A table of distance to the site's neighbours and change in volume per atom for point defects in crystals that contain hafnium

For 9 point defects in crystals that contain hafnium, the following table gives the distance to the site's neighbours and change in volume per atom as calculated with PBEsol in VASP.

```
crystal	crystal structure	defect	mean distance to neighbours (Å)	change in volume (%)
HfWO5	Pmm2	10% N	2.02	2.092
ZrHf5N6	P2/m	16.7% C	2.25	1.347
LiHf2BiO6	R3	Na-doped, cell of 40 atoms	2.47	1.039
HfTa2C3	I4/mmm	11.1% Zr	2.27	0.143
HfTiC2	P4/mmm	O-doped, cell of 32 atoms	2.29	-0.040
HfAl3	I4/mmm	Zn-doped, cell of 32 atoms	2.87	-0.263
Zr2Hf2CN3	R3m	Sc-doped, cell of 32 atoms	2.29	-0.291
Hf3TiAl2C2	P3m1	W-doped, cell of 32 atoms	2.12	-0.741
HfSn3Se8	R-3m	N-doped, cell of 24 atoms	2.14	-4.126
```

For these crystals, the change in volume per atom and the distance to the site's neighbours appear to vary independently of each other.